Point defects in crystals that contain tellurium: calculated distance to the site's neighbours, substitution energy and change in volume per atom

Using UPET with PET-OMat-S, I obtained distance to the site's neighbours, substitution energy and change in volume per atom for 11 point defects in crystals that contain tellurium. These are listed in the table.

\begin{tabular}{lrrrrr}
\hline
crystal & crystal structure & defect & mean distance to neighbours (Å) & substitution energy (eV) & change in volume (\%) \\
\hline
ZnCd2Te2Se & P3m1 & N-doped, cell of 24 atoms & 2.2225 & 3.221 & -4.7 \\
Sn3Te2Se & P-3m1 & P-doped, −0.75\% biaxial strain in the (0001) plane, cell of 24 atoms & 2.8886 & 0.941 & -1.7 \\
ZnCu2SiTe4 & I-42m & Fe-doped, cell of 32 atoms & 2.5678 & 0.694 & -0.2 \\
Ga2Te5 & I4/m & Al-doped, cell of 56 atoms & 2.6698 & -0.286 & 0.1 \\
ReMoTe2S2 & Imm2 & W-doped, cell of 24 atoms & 2.3631 & 0.561 & 0.2 \\
Mg4TeS3 & Pm & Bi-doped, cell of 32 atoms & 2.8491 & 2.391 & 0.3 \\
MgCd2Hg2Te5 & I-4m2 & Bi-doped, cell of 30 atoms & 2.8561 & 1.000 & 0.7 \\
La2Sb2TeS & P4/nmm & Se-doped, cell of 24 atoms & 3.0761 & 0.210 & 0.7 \\
ZnCdTeSe & R3m & Ag-doped, cell of 28 atoms & 2.7400 & 1.161 & 0.8 \\
InTe & rock salt & I-doped, cell of 32 atoms & 3.2978 & -0.126 & 1.5 \\
Ag2HgGeTe3S & Cm & Cl-doped, cell of 32 atoms & 3.0906 & -0.591 & 3.1 \\
\hline
\end{tabular}

In most cases I see a larger change in volume per atom go along with a larger distance to the site's neighbours. An exception is P-doped Sn3Te2Se: its distance to the site's neighbours (2.8886 Å) is larger than that of W-doped ReMoTe2S2 (2.3631 Å), yet its change in volume per atom (-1.7 %) is smaller than that of W-doped ReMoTe2S2 (0.2 %). The largest value of distance to the site's neighbours in this set, 3.2978 Å, is that of I-doped InTe. The smallest, 2.2225 Å, is that of N-doped ZnCd2Te2Se.

The defects are neutral, and their energies are for atoms exchanged with the pure elements.